We calculated the effective hole mass, effective electron mass and minimum direct gap of 8 crystals of four elements with PW91, running the calculations in VASP. The table gathers the results. The geometry of each crystal comes from an earlier relaxation with PBEsol, a separate method. The mean atomic mass was not calculated in the usual sense. You can get it from the formula alone.

| crystal | structure | mean atomic mass (u) | hole mass (mₑ) | electron mass (mₑ) | minimum direct gap (eV) |
|---|---|---|---|---|---|
| Zr2CoAuSn2 | R3m | 112.6 | 0.51 | 1.16 | 0.960 |
| YSc4InN6 | Pm | 39.0 | 0.42 | 0.26 | 0.528 |
| Cs2Pb2BrCl5 | Cmmm | 93.7 | 0.20 | 0.28 | 1.991 |
| ScZn2CuS4 | I-42m | 45.9 | 1.10 | 0.74 | 2.001 |
| SrHf2PbS6 | Amm2 | 84.4 | 0.41 | 0.41 | 1.009 |
| CsRbSn2Cl6 | P4/mmm | 66.8 | 0.07 | 0.15 | 0.635 |
| Ga2CuAuO4 | P-6m2 | 58.0 | 0.43 | 0.43 | 1.459 |
| Y2ZrHfO7 | Cm | 50.9 | 1.75 | 0.50 | 4.628 |

Scanning the effective hole mass column, you will find the largest value for Y2ZrHfO7, at 1.75 mₑ, and the smallest for CsRbSn2Cl6, at 0.07 mₑ. Sort the rows by effective hole mass and the effective electron mass mostly climbs along with it, so a larger effective hole mass usually means a larger effective electron mass. Not every pair follows this rule. Y2ZrHfO7 has a larger effective hole mass than Zr2CoAuSn2 (1.75 mₑ against 0.51 mₑ), yet its effective electron mass is smaller: 0.50 mₑ against 1.16 mₑ.

It is worth remembering that not all of these crystals may be possible to make. Calculations like these cannot tell us that, and some exist only on paper.